**Calculated gap between filled and empty levels and defect formation energy for oxygen vacancies**

The table lists 9 oxygen vacancies with their gap between filled and empty levels and defect formation energy. I calculated all values with PBEsol in the unnamed code.

| crystal | crystal structure | defect | gap between filled and empty levels (eV) | defect formation energy (eV) |
|---|---|---|---|---|
| La2LuYO6 | Pm | O vacancy (next to 1 La, 2 Lu and 1 Y), cell of 29 atoms | 0.53 | 6.503 |
| TaNbAl2O8 | Cm | O vacancy (site 4 of 8), cell of 35 atoms | 0.90 | 6.290 |
| YScSiO5 | C2 | O vacancy (site 9 of 10), cell of 31 atoms | 2.64 | 5.766 |
| Zr2HfTiO8 | I-42m | O vacancy (4-fold site), cell of 23 atoms | 0.55 | 5.722 |
| TaAlPb2O6 | Pmm2 | O vacancy (site 4 of 5), cell of 39 atoms | 0.00 | 5.666 |
| Mg2ZnO3 | P2_1/m | O vacancy (next to 4 Mg and 2 Zn), cell of 23 atoms | 1.96 | 5.558 |
| Ga4SiSnO10 | Amm2 | O vacancy (site 4 of 6), cell of 47 atoms | 1.57 | 4.617 |
| Mg3Zn5O8 | P3m1 | O vacancy (site 7 of 8), cell of 47 atoms | 1.46 | 3.808 |
| In2O3 | R3m | O vacancy (site 3 of 3), cell of 34 atoms | 0.00 | 3.155 |

Of all entries, the O vacancy in La2LuYO6 shows the highest defect formation energy, 6.503 eV. At the other end is the O vacancy in In2O3, with 3.155 eV. I find no clear link between the defect formation energy and the gap between filled and empty levels for these crystals. I note that the O vacancy in TaAlPb2O6 and the O vacancy in Mg2ZnO3 are close in defect formation energy, 5.666 eV versus 5.558 eV, yet far apart in gap between filled and empty levels, 0.00 eV versus 1.96 eV. The defects are neutral, and their energies are for atoms exchanged with the pure elements.